The maximum atomic spin moment, density and band gap of 19 crystals that contain oxygen were determined by PBE calculations in VASP and are presented below. The mean atomic mass requires no calculation and is obtained from the chemical formula.

| crystal | mean atomic mass (u) | max. spin moment of an atom (μB) | density (g/cm³) | band gap (eV) |
|---|---|---|---|---|
| GdGaO3 (R-3c) | 55 | 6.780 | 7.9 | 3.023 |
| Gd2SO2 (P-3m1) | 76 | 6.772 | 7.2 | 2.048 |
| BaSrTbTaO6 (F-43m) | 66 | 5.786 | 7.1 | 0.598 |
| Li8CoO6 (P6_3cm) | 14 | 2.985 | 2.4 | 0.553 |
| Ni2PtTeO6 (R3) | 54 | 1.545 | 7.7 | 0.436 |
| LiFePO4 (Pnma) | 23 | 3.602 | 3.5 | 0.340 |
| FePO4 (Cmcm) | 25 | 3.995 | 3.7 | 0.000 |
| Li2MnFeO4 (I-4m2) | 24 | 3.755 | 4.4 | 0.000 |
| SrFeRuPbO6 (F-43m) | 55 | 3.729 | 7.3 | 0.000 |
| BaLaRu2O6 (Fm-3m) | 57 | 1.112 | 7.4 | 0.000 |
| La3Al2FeO9 (P4/mmm) | 45 | 2.119 | 6.6 | 0.000 |
| NdBi2BrO4 (P4/mmm) | 88 | 2.810 | 7.9 | 0.000 |
| CaFe4HgO8 (R3m) | 42 | 3.529 | 5.9 | 0.000 |
| ZrHf2MoO8 (P2) | 56 | 1.633 | 6.7 | 0.000 |
| GaInCuO4 (Imma) | 45 | 0.595 | 6.2 | 0.000 |
| TiOF (R-3m) | 28 | 0.915 | 4.4 | 0.000 |
| Mg3Cu4O7 (R3m) | 31 | 0.357 | 4.4 | 0.000 |
| YScMn2O6 (P-3m1) | 34 | 3.651 | 4.7 | 0.000 |
| CeO (R3m) | 78 | 1.073 | 6.2 | 0.000 |

In general, the density is higher where the mean atomic mass is higher, although the relation is not strict. This tendency is not without exceptions. Although CeO has the higher mean atomic mass (78 u against 54 u for Ni2PtTeO6), its density of 6.2 g/cm³ is lower than that of Ni2PtTeO6, 7.7 g/cm³.

That CeO is less dense than Ni2PtTeO6 while having heavier atoms is explained entirely by its larger volume per atom, which is 20.82 Å³ for CeO and 11.55 Å³ for Ni2PtTeO6. Separating the 3 crystals that contain lithium from the rest gives mean density values of 3.4 g/cm³ and 6.3 g/cm³, respectively. It is well established that PBE tends to underestimate band gaps relative to measurement.